# Computed data for point defects in crystals that contain yttrium: gap between filled and empty levels, substitution energy and distance to the site's neighbours

The table lists the calculated gap between filled and empty levels, substitution energy and distance to the site's neighbours of 7 point defects in crystals that contain yttrium, obtained with PBEsol in VASP 6.6.1.

```
crystal,crystal structure,defect,gap between filled and empty levels (eV),substitution energy (eV),mean distance to neighbours (Å)
Y2AgAuO4,P-6m2,"Sn-doped, cell of 32 atoms",0.00,6.1,2.21
YScAl4N6,Cm,"C-doped, cell of 36 atoms",0.40,4.7,2.03
YSc4GaN6,P2/m,"Si-doped, cell of 24 atoms",0.00,4.8,2.63
LuYO3,P3m1,"Sc-doped, cell of 30 atoms",4.16,0.6,2.05
Y2Si2O7,C2/m,"Sc-doped, cell of 33 atoms",4.85,0.4,2.12
Y2O3,R-3c,"La-doped, cell of 30 atoms",4.21,0.6,2.41
YZnGaO4,R3m,"Ag-doped, cell of 28 atoms",0.13,3.4,2.20
```

The crystals with a higher substitution energy mostly have a smaller gap between filled and empty levels. One exception is C-doped YScAl4N6, whose substitution energy (4.7 eV) is higher than that of Ag-doped YZnGaO4 (3.4 eV) while its gap between filled and empty levels (0.40 eV) is larger than that of Ag-doped YZnGaO4 (0.13 eV). The defects are neutral, and their energies refer to atoms exchanged with the pure elements.